**A table of surface energy and mean nearest-neighbour distance for films that contain zinc**

I ran SevenNet-l3i5 calculations in SevenNet for 11 films that contain zinc, and the table below gives the surface energy and mean nearest-neighbour distance that came out of them.

<table>
<tr><th>crystal</th><th>crystal structure</th><th>film</th><th>surface energy (J/m²)</th><th>mean nearest-neighbour distance (Å)</th></tr>
<tr><td>HgZnTe2(11-20)</td><td>P3m1</td><td>4.5 Å</td><td>0.1</td><td>2.6542</td></tr>
<tr><td>ZnHgSe2(11-20)</td><td>P3m1</td><td>6.2 Å</td><td>0.2</td><td>2.4961</td></tr>
<tr><td>ZnTe(11-20)</td><td>wurtzite</td><td>6.5 Å</td><td>0.2</td><td>2.6166</td></tr>
<tr><td>MgZn2CdTe4(010)</td><td>Cm</td><td>6.7 Å</td><td>0.2</td><td>2.6793</td></tr>
<tr><td>Zn5TeS4(100)</td><td>I-4m2</td><td>7.9 Å</td><td>0.3</td><td>2.3388</td></tr>
<tr><td>MgZnSe2(10-10)</td><td>P6_3mc</td><td>7.1 Å</td><td>0.4</td><td>2.4354</td></tr>
<tr><td>ZnBeO2(11-20)</td><td>P3m1</td><td>7.4 Å</td><td>0.5</td><td>1.6954</td></tr>
<tr><td>BaZnSO(100)</td><td>Cmcm</td><td>7.8 Å</td><td>0.5</td><td>2.2460</td></tr>
<tr><td>MgZn3O4(010)</td><td>Cm</td><td>8.1 Å</td><td>1.0</td><td>1.9465</td></tr>
<tr><td>MgZnO2(11-20)</td><td>P3m1</td><td>6.5 Å</td><td>1.1</td><td>1.9305</td></tr>
<tr><td>Mg3Zn2O5(100)</td><td>C2/m</td><td>17.3 Å</td><td>2.1</td><td>2.0573</td></tr>
</table>

MgZn2CdTe4(010) comes out with the largest mean nearest-neighbour distance in the table (2.6793 Å), and ZnBeO2(11-20) with the smallest mean nearest-neighbour distance (1.6954 Å). The surface energy tends to move opposite to the mean nearest-neighbour distance, in the sense that crystals whose mean nearest-neighbour distance is larger mostly have a lower surface energy. Mg3Zn2O5(100) and ZnBeO2(11-20) go against the trend. With a mean nearest-neighbour distance of 2.0573 Å, Mg3Zn2O5(100) lies above ZnBeO2(11-20) at 1.6954 Å, while its surface energy is higher, at 2.1 J/m² against 0.5 J/m².